Electron affinity and band gap of films that contain nitrogen

The table below holds electron affinity and band gap for 6 films that contain nitrogen. All values were calculated with PBEsol+D3 using SIESTA. Before the runs, all structures had been relaxed with PBE.

<table>
<tr><th>crystal</th><th>crystal structure</th><th>film</th><th>electron affinity (eV)</th><th>band gap (eV)</th></tr>
<tr><td>Sn3N4(0001)</td><td>P6_3/m</td><td>6.9 Å</td><td>5.495</td><td>0.2</td></tr>
<tr><td>InN(11-20)</td><td>wurtzite</td><td>10.7 Å</td><td>4.914</td><td>0.4</td></tr>
<tr><td>AlGa5N6(10-10)</td><td>P31m</td><td>14.4 Å</td><td>3.892</td><td>2.0</td></tr>
<tr><td>Si3N4(0001)</td><td>P6_3/m</td><td>4.4 Å</td><td>4.733</td><td>1.1</td></tr>
<tr><td>InAlN2(11-20)</td><td>R3m</td><td>8.3 Å</td><td>4.311</td><td>0.8</td></tr>
<tr><td>AlN(110)</td><td>zinc blende</td><td>4.7 Å</td><td>3.656</td><td>1.6</td></tr>
</table>

Where the band gap is larger, the electron affinity is mostly smaller. AlGa5N6(10-10) and AlN(110) go against the trend. Band gap: 2.0 eV and 1.6 eV. Electron affinity: 3.892 eV and 3.656 eV, so the electron affinity of AlGa5N6(10-10) is larger. Averaged over the 3 crystals that contain aluminium, the electron affinity is 3.953 eV. Over the rest it is 5.047 eV. Range of electron affinity: from 3.656 eV for AlN(110) to 5.495 eV for Sn3N4(0001).